## Calculated lattice parameter b and lattice parameter c of crystals of space group P2/c that contain oxygen

This exercise uses calculated data for 9 crystals of space group P2/c that contain oxygen. The table gives lattice parameter b and lattice parameter c, obtained with PET-MAD-S 1.6 in UPET 0.3.1. Note on the mass column: it comes from the formula alone, not from the calculations.

```
crystal    b (Å)   c (Å)  mean atomic mass (u)
ZrSiO4     5.350  5.3295                    31
VGaO4      5.478  4.7582                    31
HfTiO4     5.500  5.7143                    48
AlAgTe2O8  5.573  5.0104                    43
AlAgW2O8   5.656  4.8767                    53
ScTaO4     5.670  5.1053                    48
MgWO4      5.676  4.9253                    45
ZnWO4      5.705  4.9209                    52
TaInO4     5.784  5.1593                    60
```

The largest lattice parameter b in the table belongs to TaInO4, at 5.784 Å. The smallest belongs to ZrSiO4, at 5.350 Å. Next we compare the mean atomic mass with the lattice parameter b. Crystals with a higher mean atomic mass mostly have a larger lattice parameter b as well.

An exception to the trend: AlAgW2O8 has a higher mean atomic mass than MgWO4 (53 u against 45 u), but a smaller lattice parameter b (5.656 Å against 5.676 Å). The mean lattice parameter b depends on the group. It is 5.679 Å for the 3 crystals that contain tungsten. It is 5.559 Å for those that do not.